The following table holds 16 crystals of space group C2/m. For each of them the shortest interatomic distance and band gap were calculated with PBEsol, and the program used was the unnamed code. The band gaps here come from PBEsol, which usually gives smaller values than measurement does.

| crystal | shortest distance (Å) | band gap (eV) |
|---|---|---|
| TiO | 1.97 | 0.0 |
| WP2 | 2.19 | 0.0 |
| AlCu | 2.38 | 0.0 |
| TaAs2 | 2.44 | 0.0 |
| Si | 2.32 | 0.2 |
| LiMnO2 | 1.91 | 0.2 |
| As2Se3 | 2.45 | 0.6 |
| SiAs | 2.33 | 0.8 |
| NaAuO2 | 2.01 | 1.2 |
| NaRhS2O8 | 1.45 | 1.4 |
| In2Ge2O7 | 1.74 | 2.0 |
| Nb2O5 | 1.78 | 2.2 |
| Ga2O3 | 1.84 | 2.2 |
| TiO2 | 1.76 | 2.8 |
| TaAlO4 | 1.81 | 4.1 |
| Sc2Si2O7 | 1.62 | 4.4 |

The shortest interatomic distance and the band gap tend to move in opposite directions: crystals with a larger shortest interatomic distance usually have a smaller band gap. TaAlO4 and NaRhS2O8 go against the tendency. Although the shortest interatomic distance of TaAlO4 is larger (1.81 Å versus 1.45 Å), its band gap is larger than that of NaRhS2O8 (4.1 eV versus 1.4 eV). The 10 crystals that contain oxygen have a mean band gap of 2.0 eV, the others one of 0.3 eV. Ga2O3 and TaAlO4 have nearly the same shortest interatomic distance, 1.84 Å and 1.81 Å, but clearly different band gaps: 2.2 eV and 4.1 eV.